Crystals of space group Cmmm that contain tungsten, with calculated Debye temperature and maximum zone-centre phonon frequency without LO shift

Using VASP and PBE, the Debye temperature and maximum zone-centre phonon frequency without LO shift were calculated for 9 crystals of space group Cmmm that contain tungsten. The results are tabulated below.

| crystal | elastic Debye temperature (K) | max. phonon at Γ, no LO shift (cm⁻¹) |
|---|---|---|
| WMoSi4 | 661 | 427 |
| NbW | 313 | 226 |
| TaW | 267 | 191 |
| NbWO4 | 568 | 657 |
| HfW | 243 | 150 |
| Ir2RuWO8 | 451 | 755 |
| IrWO4 | 437 | 717 |
| HfWO4 | 424 | 743 |
| WMo | 398 | 242 |

The maximum zone-centre phonon frequencies without LO shift range from 150 cm⁻¹ for HfW to 755 cm⁻¹ for Ir2RuWO8. Crystals with a higher maximum zone-centre phonon frequency without LO shift tend to have a higher Debye temperature as well, although the trend is not without exceptions.

The trend does not hold for HfWO4 and WMoSi4. Although the maximum zone-centre phonon frequency without LO shift of HfWO4 is higher (743 cm⁻¹ compared with 427 cm⁻¹), its Debye temperature of 424 K is lower than the 661 K of WMoSi4. Splitting the table by whether the crystals contain oxygen gives mean maximum zone-centre phonon frequencies without LO shift of 718 cm⁻¹ for those 4 and 247 cm⁻¹ for the rest.